For 10 crystals that contain chromium, the net spin moment per atom and volume per atom given below were calculated with PBE+U in VASP. The mean atomic mass is not a calculated result but follows directly from the chemical formula.

| crystal | mean atomic mass (u) | net moment per atom (μB) | volume per atom (Å³) |
|---|---|---|---|
| CsCrAgF6 (Imma) | 45.2 | 0.00 | 17.75 |
| Na4CrHgO5 (Cmcm) | 38.6 | 0.18 | 14.29 |
| BaCrFeF7 (C2/c) | 37.8 | 0.00 | 14.34 |
| VCrAgO5 (Pmn2_1) | 36.4 | 0.25 | 13.48 |
| MgCrCdO4 (Imma) | 36.1 | 0.29 | 12.14 |
| LiCrSnO4 (Imma) | 34.5 | 0.00 | 11.77 |
| Na2Cr2SnO6 (C2/m) | 33.2 | 0.55 | 12.45 |
| VCr2O3F3 (Pmn2_1) | 28.9 | 0.89 | 11.34 |
| K2NaCrF6 (Fm-3m) | 26.7 | 0.30 | 15.01 |
| Li3CrF6 (P-4n2) | 18.7 | 0.30 | 10.42 |

The net spin moment per atom broadly decreases as the mean atomic mass increases across the table. One departure from this trend concerns Na4CrHgO5 and LiCrSnO4. Although the mean atomic mass of Na4CrHgO5 is higher (38.6 u versus 34.5 u), its net spin moment per atom is larger (0.18 μB versus 0.00 μB). Another counterexample concerns VCr2O3F3 and Li3CrF6. Although VCr2O3F3 has the higher mean atomic mass of the two (28.9 u versus 18.7 u), its net spin moment per atom is larger (0.89 μB versus 0.30 μB).